# Films that contain palladium: mean nearest-neighbour distance, density of states near the Fermi level and work function

The table below lists mean nearest-neighbour distance, density of states near the Fermi level and work function for 10 films that contain palladium. All values were calculated at the WC level with SIESTA.

| crystal | crystal structure | film | mean nearest-neighbour distance (Å) | DOS within 0.2 eV of the Fermi level (states/eV per atom) | work function (eV) |
|---|---|---|---|---|---|
| PdPtRh2(110) | – | 8 Å, Pt at the surface | 2.674 | 2.0 | 5.3 |
| PdRh(110) | – | 8 Å, Pd at the surface | 2.655 | 1.7 | 5.1 |
| PdS2(010) | Pbca | 8.4 Å | 2.164 | 0.4 | 4.9 |
| AgPdRh2(110) | – | 8 Å, Ag at the surface | 2.647 | 1.7 | 4.9 |
| VPd3(100) | I4/mmm | 3.8 Å | 2.527 | 1.2 | 4.7 |
| PdPtSiGe(100) | Pmn2_1 | 7.2 Å | 2.420 | 0.4 | 4.7 |
| PdSi(001) | Pnma | 12.3 Å | 2.434 | 0.4 | 4.6 |
| FePdRh2(110) | – | 8 Å, Fe at the surface | 2.581 | 1.3 | 4.5 |
| TiPdSi2(010) | P2_1/m | 7.0 Å | 2.427 | 0.6 | 4.4 |
| LiPd2Sb(110) | Heusler | 6.8 Å | 2.633 | 0.4 | 4.1 |

The 4 crystals that contain rhodium have a mean density of states near the Fermi level of 1.7 states/eV per atom. For the others the mean is 0.6 states/eV per atom. The density of states near the Fermi level and the mean nearest-neighbour distance broadly rise together: a higher density of states near the Fermi level usually comes with a larger mean nearest-neighbour distance. The tendency does not hold for TiPdSi2(010) compared with LiPd2Sb(110). With a higher density of states near the Fermi level (0.6 states/eV per atom, against 0.4 states/eV per atom for LiPd2Sb(110)), TiPdSi2(010) has a smaller mean nearest-neighbour distance, 2.427 Å against 2.633 Å.